**Defect formation energy, maximum shift of a host atom and outward shift of the neighbours, computed for point defects in crystals that contain cadmium**

Listed are 10 point defects in crystals that contain cadmium. For each, defect formation energy, maximum shift of a host atom and outward shift of the neighbours were calculated with r2SCAN, using VASP.

```
crystal      crystal structure                                             defect  defect formation energy (eV)  max. shift of a host atom (Å)  mean outward shift of neighbours (Å)
Cd4Te2SeS                  R3m                 S-on-Se antisite, cell of 32 atoms                          0.02                           0.10                                −0.079
Mg2Zn2CdO5                 R3m  Cd-on-Zn antisite (site 1 of 2), cell of 30 atoms                          1.10                           0.19                                 0.179
NaCdSb                    Pnma                       Na vacancy, cell of 23 atoms                          1.57                           0.10                                −0.032
CdPbTeSe                   R3m                Pb-on-Te antisite, cell of 28 atoms                          2.21                           0.13                                 0.025
Cd4Se3S                  Pm-3m                       Se vacancy, cell of 31 atoms                          2.38                           0.09                                 0.066
Cd3Hg3Se4S2               P3m1         Hg vacancy (site 1 of 3), cell of 35 atoms                          2.71                           0.24                                −0.055
Cd4TeSeS2                   Pm                Cd-on-Te antisite, cell of 32 atoms                          2.74                           0.76                                −0.023
ZnCd3Se4                 P-43m                       Se vacancy, cell of 31 atoms                          2.84                           0.65                                −0.294
Cd2HgTe2Se                P3m1                       Se vacancy, cell of 23 atoms                          2.87                           0.79                                −0.048
Cd4Hg2SeS5                P3m1         Cd vacancy (site 4 of 4), cell of 35 atoms                          4.21                           0.21                                −0.087
```

Defect formation energy and maximum shift of a host atom tend to rise together across the table. The Se vacancy in Cd4Se3S and the Cd-on-Zn antisite in Mg2Zn2CdO5 do not follow this tendency. The defect formation energy of the Se vacancy in Cd4Se3S is higher (2.38 eV vs. 1.10 eV), yet its maximum shift of a host atom is smaller than that of the Cd-on-Zn antisite in Mg2Zn2CdO5 (0.09 Å vs. 0.19 Å). Of all entries, the Se vacancy in Cd2HgTe2Se has the largest maximum shift of a host atom, at 0.79 Å, and the Se vacancy in Cd4Se3S the smallest, at 0.09 Å. Defect formation energy is almost equal for the Hg vacancy in Cd3Hg3Se4S2 (2.71 eV) and the Cd-on-Te antisite in Cd4TeSeS2 (2.74 eV), whereas maximum shift of a host atom is 0.24 Å and 0.76 Å respectively. All defects are neutral, and defect energies are given relative to the pure elements as the source and sink of atoms.